# Films that contain copper: density of states near the Fermi level and work function

For 10 films that contain copper, I calculated the density of states near the Fermi level and work function with LDA in SIESTA. The results are in the table below. Before these calculations, the structures were relaxed with r2SCAN.

```
crystal         crystal structure    film  DOS within 0.2 eV of the Fermi level (states/eV per atom)  work function (eV)
CoCuSn2(10-10)              P-3m1   3.4 Å                                                        1.4                 4.5
CuPt(100)                    C2/m  14.6 Å                                                        0.8                 4.9
NiCuAgSn(010)              P2_1/m   4.3 Å                                                        0.6                 4.5
AlNiCu(110)                  I4mm  10.3 Å                                                        0.5                 4.9
NiCu5(100)                   C2/m   7.5 Å                                                        0.5                 4.5
Ba2Cu3O5(100)                Cmmm   5.9 Å                                                        0.4                 3.7
Cu3Sn(100)                   Pmmn   8.5 Å                                                        0.3                 4.8
Cu6Ag(001)                   C2/m   5.7 Å                                                        0.3                 4.6
CuAsS(010)                   Pnma   7.5 Å                                                        0.3                 5.3
AlCuAg2(010)                   Cm   5.9 Å                                                        0.3                 4.4
```

As far as this table shows, the density of states near the Fermi level gives no clear indication of the work function. At 5.3 eV, the work function of CuAsS(010) is the largest in the table. That of Ba2Cu3O5(100), at 3.7 eV, is the smallest.